The table lists ionisation energy and electron affinity for 7 sheets that contain antimony, all computed with PBEsol+D3 in PySCF. The crystal structures used here were relaxed with PBE+D3(BJ) first.

| crystal | form | ionisation energy (eV) | electron affinity (eV) |
|---|---|---|---|
| Sb2Te2Se | 2 layers | 4.822 | 4.464 |
| Sb2TeSe2 | 3 layers | 5.020 | 4.706 |
| BiSb3Te6 | single layer | 5.086 | 4.336 |
| BiSb3Te2Se4 | 2 layers | 5.183 | 4.729 |
| Bi3SbTe6 | single layer | 5.242 | 4.396 |
| Sb2S2IBr | 2 layers | 5.685 | 4.112 |
| BiSbI6 | 2 layers | 6.250 | 4.068 |

BiSb3Te2Se4 has the largest electron affinity (4.729 eV), BiSbI6 the smallest (4.068 eV). Crystals with a larger electron affinity mostly have a lower ionisation energy. BiSb3Te2Se4 and Sb2Te2Se go against this: BiSb3Te2Se4 has the larger electron affinity (4.729 eV vs 4.464 eV), yet its ionisation energy is higher (5.183 eV vs 4.822 eV). Split the table: the 3 crystals that contain selenium average 4.633 eV in electron affinity, the others 4.228 eV.